## Films with (11-20) faces that contain selenium: calculated mean nearest-neighbour distance and ionisation energy

This table holds the mean nearest-neighbour distance and ionisation energy that I calculated for 8 films with (11-20) faces that contain selenium. The calculations were done with PBEsol in the unnamed plane-wave code.

| crystal | crystal structure | film | mean nearest-neighbour distance (Å) | ionisation energy (eV) |
|---|---|---|---|---|
| Zn5Se2S3(11-20) | R3m | 5.8 Å | 2.292 | 6.01 |
| Cd2TeSe(11-20) | P3m1 | 11.1 Å | 2.645 | 5.45 |
| ZnSe(11-20) | R3m | 10.0 Å | 2.396 | 5.72 |
| Hg2TeSe(11-20) | P3m1 | 8.9 Å | 2.647 | 5.22 |
| ScInSe2(11-20) | R3m | 3.8 Å | 2.675 | 5.36 |
| Zn2BeTeSe2(11-20) | P3m1 | 9.9 Å | 2.327 | 5.55 |
| Zn4CdTeSe4(11-20) | R3m | 8.2 Å | 2.443 | 5.50 |
| ZnHgTeSe(11-20) | P3m1 | 6.4 Å | 2.520 | 5.43 |

Sorting by mean nearest-neighbour distance shows a tendency: the crystals with a larger mean nearest-neighbour distance mostly have a lower ionisation energy. Cd2TeSe(11-20) and ZnHgTeSe(11-20) are an exception. Cd2TeSe(11-20) has the larger mean nearest-neighbour distance (2.645 Å against 2.520 Å). Yet its ionisation energy is higher, at 5.45 eV against 5.43 eV.